Here we give the band gap, mean nearest-neighbour distance and ionisation energy of 13 films that contain selenium. The values come from PBE calculations in the unnamed code.

| crystal | crystal structure | film | band gap (eV) | mean nearest-neighbour distance (Å) | ionisation energy (eV) |
|---|---|---|---|---|---|
| ZrCdSeC(11-20) | P3m1 | 6.0 Å | 1.021 | 2.201 | 3.5 |
| Zn6Cd2SeS7(11-20) | – | 8 Å, Se at the surface | 2.232 | 2.332 | 6.1 |
| Zn2SeS(11-20) | P3m1 | 7.9 Å | 2.245 | 2.343 | 6.0 |
| Mg2Zn3SnSe3S3(10-10) | P31m | 12.1 Å | 1.538 | 2.435 | 5.0 |
| HfPtSe2S2(110) | Imm2 | 15.8 Å | 0.280 | 2.468 | 5.6 |
| Cd4SeS3(11-20) | P3m1 | 4.2 Å | 2.278 | 2.494 | 6.1 |
| Cd3Hg2Se2S3(11-20) | R3m | 8.6 Å | 1.105 | 2.536 | 5.7 |
| Pb4TeSeS2(11-20) | R3m | 6.6 Å | 0.725 | 2.760 | 4.6 |
| Cd5Te4Se(11-20) | R3m | 6.9 Å | 1.432 | 2.762 | 5.4 |
| Pb4SeS3(11-20) | R-3m | 8.6 Å | 1.339 | 2.774 | 4.7 |
| Bi2Sb2Te5Se(010) | Cm | 8.6 Å | 0.921 | 2.806 | 5.0 |
| Pb3Se2S(001) | Immm | 13.0 Å | 0.982 | 2.868 | 4.7 |
| Sn4PbTe4Se(100) | I4mm | 6.8 Å | 0.251 | 2.872 | 4.4 |

- As a rule, the ionisation energy is higher where the band gap is larger. The rule does not always hold.
- Compare Pb4SeS3(11-20) and HfPtSe2S2(110): band gap 1.339 eV and 0.280 eV, ionisation energy 4.7 eV and 5.6 eV. Here the crystal with the larger band gap has the lower ionisation energy, against the trend.
- The same happens with Mg2Zn3SnSe3S3(10-10) and Cd3Hg2Se2S3(11-20). Here Mg2Zn3SnSe3S3(10-10) has the larger band gap (1.538 eV, while Cd3Hg2Se2S3(11-20) has 1.105 eV). Still, Mg2Zn3SnSe3S3(10-10) has the lower ionisation energy: 5.0 eV against 5.7 eV.
- The mean ionisation energy is 5.4 eV for the 9 crystals that contain sulfur, and 4.6 eV for the rest.